## Computed Debye temperature, Poisson's ratio and bulk modulus of selected crystals that contain phosphorus

For 7 crystals that contain phosphorus, the Debye temperature, Poisson's ratio and bulk modulus were calculated with PET-OMat-S, using UPET, and are listed in the table.

| crystal | structure | elastic Debye temperature (K) | Poisson's ratio | bulk modulus (GPa) |
|---|---|---|---|---|
| W2PN3 | Cm | 554.2 | 0.272 | 282.85 |
| Ga3In3As4P2 | Cm | 282.4 | 0.262 | 55.34 |
| ScAlInBP4 | Cm | 418.0 | 0.260 | 70.09 |
| MgAs3P | Pc | 302.0 | 0.248 | 45.17 |
| TaNbP4 | Cm | 470.9 | 0.237 | 138.88 |
| Ga2AsP | R3m | 358.5 | 0.233 | 65.75 |
| Ga7As3P4 | R3m | 366.4 | 0.233 | 67.09 |

In most cases, a crystal whose Debye temperature is higher also has a higher bulk modulus. The trend does not hold for MgAs3P and Ga3In3As4P2. Although MgAs3P has a higher Debye temperature (302.0 K versus 282.4 K), its bulk modulus is lower, at 45.17 GPa compared with 55.34 GPa. Taking only the 4 crystals that contain arsenic, the bulk modulus averages 58.34 GPa. The remaining crystals average 163.94 GPa. At 282.85 GPa, the bulk modulus of W2PN3 is the highest in the set. At the other end is MgAs3P, with 45.17 GPa.